Below you find the effective hole mass and volume per atom for 7 crystals that contain phosphorus. The numbers are calculated values. We used PBEsol in GPAW 26.7.0.

| crystal | hole mass (mₑ) | volume per atom (Å³) |
|---|---|---|
| Sr3P4 (Fdd2) | 1.09 | 25.20 |
| AlIn3AsP3 (Aem2) | 0.16 | 24.58 |
| Ga3As2P (I-4m2) | 0.11 | 22.19 |
| Sc2BeP2Se (P-6m2) | 0.31 | 21.68 |
| Al5InP6 (Cm) | 0.32 | 21.23 |
| AlBSbP (P3m1) | 0.28 | 19.26 |
| AlB2P3 (I-4m2) | 0.31 | 14.23 |

- Sort the crystals by the volume per atom, and the effective hole mass shows no clear pattern.
- Of all crystals here, Sr3P4 has the largest volume per atom: 25.20 Å³. AlB2P3 has the smallest volume per atom: 14.23 Å³.
- Among the crystals that contain aluminium, 4 in all, the mean volume per atom is 19.82 Å³. Among the others it is 23.02 Å³.